Ionisation energy and electron affinity for films that contain oxygen, as calculated

We list below the ionisation energy and electron affinity of 8 films that contain oxygen. None of these numbers is measured: all come from WC calculations run in GPAW 26.7.0. Before these calculations, the structures were relaxed with a different method, LDA.

| crystal | crystal structure | film | ionisation energy (eV) | electron affinity (eV) |
|---|---|---|---|---|
| ZnCd2Sn3O9(0001) | – | 15 Å, Zn at the surface | 7.1 | 5.54 |
| CdSnO3(0001) | – | 15 Å, Cd at the surface | 6.4 | 4.89 |
| MgCd2Sn3O9(0001) | – | 15 Å, Mg at the surface | 6.2 | 4.54 |
| ZnO(100) | P4_2/mnm | 5.6 Å | 5.4 | 3.95 |
| ZrO2(100) | Pca2_1 | 10.4 Å | 7.4 | 3.81 |
| Mg2ZnO3(10-10) | P-3m1 | 10.3 Å | 3.8 | 3.78 |
| Sc2TiSiO7(010) | Cm | 4.3 Å | 5.3 | 2.12 |
| SrCd2Sn3O9(0001) | – | 15 Å, Sr at the surface | 3.2 | 1.53 |

Of all the crystals in the table, ZrO2(100) has the highest ionisation energy, 7.4 eV, and SrCd2Sn3O9(0001) the lowest, 3.2 eV. On the whole, the electron affinity is larger where the ionisation energy is higher, although this is a tendency and not a strict rule. One exception: ZrO2(100) has a higher ionisation energy than CdSnO3(0001) (7.4 eV against 6.4 eV), while its electron affinity is smaller (3.81 eV against 4.89 eV). Although ZnO(100) and Sc2TiSiO7(010) are nearly equal in ionisation energy, at 5.4 eV and 5.3 eV, they differ clearly in electron affinity, at 3.95 eV and 2.12 eV.